This table gives gap between filled and empty levels, outward shift of the neighbours and maximum shift of a host atom for 10 oxygen vacancies. The values are not measured. They were calculated with PBEsol, using VASP 6.6.1.

| crystal | crystal structure | defect | gap between filled and empty levels (eV) | mean outward shift of neighbours (Å) | max. shift of a host atom (Å) |
|---|---|---|---|---|---|
| Si2GeSnO8 | C2 | O vacancy (site 2 of 4), cell of 23 atoms | 3.22 | -0.29 | 0.47 |
| SiO2 | P1 | O vacancy (site 4 of 8), cell of 23 atoms | 4.88 | -0.21 | 0.41 |
| Ta2O5 | Cmmm | O vacancy (site 3 of 3), cell of 27 atoms | 0.87 | -0.20 | 0.20 |
| MgZnO2 | Pmc2_1 | O vacancy (site 2 of 2), cell of 31 atoms | 2.17 | -0.09 | 0.26 |
| ScAlMgO4 | R3m | O vacancy (next to 1 Mg and 3 Sc), cell of 27 atoms | 1.45 | -0.01 | 0.20 |
| MgHfO3 | R3c | O vacancy, cell of 39 atoms | 1.75 | -0.01 | 0.06 |
| Li3TaO4 | I-43m | O vacancy (next to 5 Li and 1 Ta), cell of 31 atoms | 0.86 | 0.06 | 0.14 |
| LiInO2 | I4_1/amd | O vacancy, +1.2% biaxial strain in the (001) plane, cell of 31 atoms | 0.69 | 0.06 | 0.29 |
| Sr2ZrTiO6 | I4/m | O vacancy (6-fold site), cell of 29 atoms | 0.00 | 0.06 | 0.07 |
| ZrTiPb2O6 | P4mm | O vacancy (next to 2 Ti), cell of 29 atoms | 0.28 | 0.16 | 0.26 |

The gap between filled and empty levels is largest for the O vacancy in SiO2, at 4.88 eV, and smallest for the O vacancy in Sr2ZrTiO6, at 0.00 eV. The table shows a tendency for the outward shift of the neighbours to decrease as the gap between filled and empty levels increases. Some crystals do not fit this tendency. Compare the O vacancy in MgHfO3 and the O vacancy in Ta2O5. The O vacancy in MgHfO3 has the larger gap between filled and empty levels, 1.75 eV against 0.87 eV. Its outward shift of the neighbours, however, is larger: -0.01 Å against -0.20 Å. Compare the O vacancy in Ta2O5 and the O vacancy in Li3TaO4. Their gaps between filled and empty levels are close, 0.87 eV against 0.86 eV. Their outward shifts of the neighbours are not: -0.20 Å against 0.06 Å.